Point defects in crystals that contain niobium: defect formation energy and density of states near the Fermi level

Here is a table of 17 point defects in crystals that contain niobium with their defect formation energy and density of states near the Fermi level, all calculated with r2SCAN in the unnamed code.

| crystal | crystal structure | defect | defect formation energy (eV) | DOS within 0.4 eV of the Fermi level (states/eV per atom) |
|---|---|---|---|---|
| TaNb2C3 | P2/m | Nb vacancy (site 3 of 3), cell of 23 atoms | 4.556 | 0.294 |
| Nb2W3 | Fmmm | W vacancy (8-fold site), cell of 34 atoms | 4.163 | 0.615 |
| Nb5C2N3 | Cm | Nb vacancy (site 5 of 5), cell of 29 atoms | 3.923 | 0.384 |
| HfNbCN | R3m | Hf vacancy, cell of 27 atoms | 3.830 | 0.239 |
| NbSi2 | P6_422 | Nb-on-Si antisite, cell of 27 atoms | 3.682 | 0.332 |
| Nb2CN | Imm2 | N vacancy, cell of 31 atoms | 3.607 | 0.465 |
| NbCuPd6 | P4/mmm | Nb vacancy, cell of 31 atoms | 3.483 | 0.888 |
| Nb7Ru | I4/mmm | Nb vacancy (site 3 of 3), cell of 31 atoms | 3.467 | 0.928 |
| Ta6Nb | R-3 | Nb vacancy, cell of 34 atoms | 3.150 | 1.239 |
| ZrHfNbN3 | Imm2 | Zr vacancy, cell of 29 atoms | 2.136 | 0.304 |
| Nb4P3C | P3m1 | Nb vacancy (site 6 of 8), cell of 47 atoms | 1.419 | 0.444 |
| Hf3Nb2C5 | R-3m | C vacancy (site 2 of 3), cell of 29 atoms | 1.358 | 0.277 |
| TiNbC2 | P4/mmm | C vacancy (next to 4 Nb and 2 Ti), cell of 31 atoms | 0.674 | 0.279 |
| TaNbW2 | P2/m | Nb-on-W antisite, cell of 32 atoms | 0.141 | 0.704 |
| Ta5NbN6 | Pm | Nb-on-Ta antisite (site 5 of 5), cell of 24 atoms | 0.022 | 0.104 |
| TiNbGe4 | F222 | O interstitial, cell of 37 atoms | -0.266 | 0.348 |
| Nb4C3 | R-3m | N interstitial, cell of 29 atoms | -2.579 | 0.317 |

At the top end of the defect formation energy column sits the Nb vacancy in TaNb2C3 with 4.556 eV. At the bottom end sits the N interstitial in Nb4C3 with -2.579 eV. The density of states near the Fermi level does not say much about the defect formation energy here. The two do not follow any clear pattern. The defect energies are for neutral defects, with atoms exchanged with the pure elements.